Below are the density of states near the Fermi level, change in volume per atom and distance to the site's neighbours of 7 point defects in crystals that contain tantalum, all calculated with PBEsol in VASP 6.6.1.

| crystal | crystal structure | defect | DOS within 0.4 eV of the Fermi level (states/eV per atom) | change in volume (%) | mean distance to neighbours (Å) |
|---|---|---|---|---|---|
| TaNb3C4 | P-6m2 | Hf-doped, cell of 32 atoms | 0.38 | 0.7 | 2.202 |
| TaNb4N5 | Amm2 | 20% C | 0.33 | 1.0 | 2.224 |
| TiTa2NbC4 | Cmmm | 6.25% B | 0.32 | 0.6 | 2.228 |
| TaN | WC type | 12.5% O | 0.17 | 0.3 | 2.241 |
| Ta5Nb2C7 | C2/m | 7.14% N | 0.33 | -0.2 | 2.274 |
| Hf3Ta2NbC6 | Pmm2 | 8.33% N | 0.24 | -0.3 | 2.290 |
| TaNbCr4 | F-43m | Zr-doped, cell of 24 atoms | 1.03 | 1.0 | 2.904 |

The 4 crystals that contain carbon have a mean change in volume per atom of 0.2 %, and the others one of 0.8 %. Broadly speaking, a crystal with a higher density of states near the Fermi level also has a larger change in volume per atom, but the pattern is not strict. Compare Hf-doped TaNb3C4 with TaNb4N5 with 20% C. The density of states near the Fermi level of Hf-doped TaNb3C4 is higher (0.38 states/eV per atom against 0.33 states/eV per atom), and still its change in volume per atom of 0.7 % is smaller than that of TaNb4N5 with 20% C, which is 1.0 %.